### Computed values of distance to the site's neighbours and change in volume per atom for point defects in crystals that contain arsenic

I used tblite with GFN1-xTB to calculate the distance to the site's neighbours and change in volume per atom for 8 point defects in crystals that contain arsenic. The table gives the values I obtained.

```
crystal     crystal structure                      defect  mean distance to neighbours (Å)  change in volume (%)
AlIn6As2P5                R3m                    5.56% Si                            2.268                -1.334
GaAs                     Pa-3  Be-doped, cell of 64 atoms                            2.362                -1.489
Ga5SbAs4                   Cm   P-doped, cell of 30 atoms                            2.454                -0.579
AlGa5As6                   R3   S-doped, cell of 24 atoms                            2.489                 1.600
Ga3As2P                  P3m1  Zn-doped, cell of 24 atoms                            2.538                 0.169
InAs              zinc blende  Sn-doped, cell of 32 atoms                            2.583                -0.104
Al2InAsP2                  Cm                    12.5% Se                            2.593                 2.164
Ga3InAs4                 P3m1  Sb-doped, cell of 48 atoms                            2.640                 0.768
```

At the top of the range for distance to the site's neighbours is Sb-doped Ga3InAs4 with 2.640 Å, and at the bottom is AlIn6As2P5 with 5.56% Si with 2.268 Å. There is a rough trend in the table. The crystals with a larger distance to the site's neighbours usually also have a larger change in volume per atom. An example that breaks the pattern is Sn-doped InAs compared with S-doped AlGa5As6. Its distance to the site's neighbours (2.583 Å) is larger than that of S-doped AlGa5As6 (2.489 Å), and still its change in volume per atom (-0.104 %) is smaller than the 1.600 % of S-doped AlGa5As6. Sn-doped InAs and Al2InAsP2 with 12.5% Se have nearly the same distance to the site's neighbours (2.583 Å and 2.593 Å), but their changes in volume per atom are clearly different, at -0.104 % and 2.164 %.